Formation energy and volume per atom of crystals of space group P4_2/mnm: calculated values

The table lists the calculated formation energy and volume per atom of 12 crystals of space group P4_2/mnm, obtained at the PBEsol level with VASP 6.6.1.

| crystal | formation energy (eV/atom) | volume per atom (Å³) |
|---|---|---|
| HgS | -0.146 | 26.858 |
| Ga3Fe | -0.284 | 15.386 |
| Ga3Ir | -0.354 | 17.394 |
| CdS | -0.583 | 26.105 |
| ZnS | -0.764 | 20.272 |
| MgBi2O6 | -1.352 | 12.838 |
| Nb2NiO6 | -2.305 | 11.091 |
| Nb2CoO6 | -2.306 | 11.178 |
| Be3B2O6 | -2.453 | 6.909 |
| Li2MnF6 | -2.684 | 10.187 |
| Li2CrF6 | -2.732 | 10.248 |
| MgNb2O6 | -2.823 | 11.338 |

Crystals with a higher formation energy mostly had a larger volume per atom as well. Not every pair followed this tendency. Be3B2O6 had the higher formation energy (-2.453 eV/atom against -2.823 eV/atom for MgNb2O6), yet its volume per atom was smaller: 6.909 Å³ against 11.338 Å³. Ga3Fe and CdS likewise went against the trend. With -0.284 eV/atom, Ga3Fe had a higher formation energy than CdS with -0.583 eV/atom, while the volume per atom of Ga3Fe, 15.386 Å³, was smaller than that of CdS, 26.105 Å³. No crystal in the table exceeded the formation energy of HgS, which came to -0.146 eV/atom, and none fell below the -2.823 eV/atom of MgNb2O6.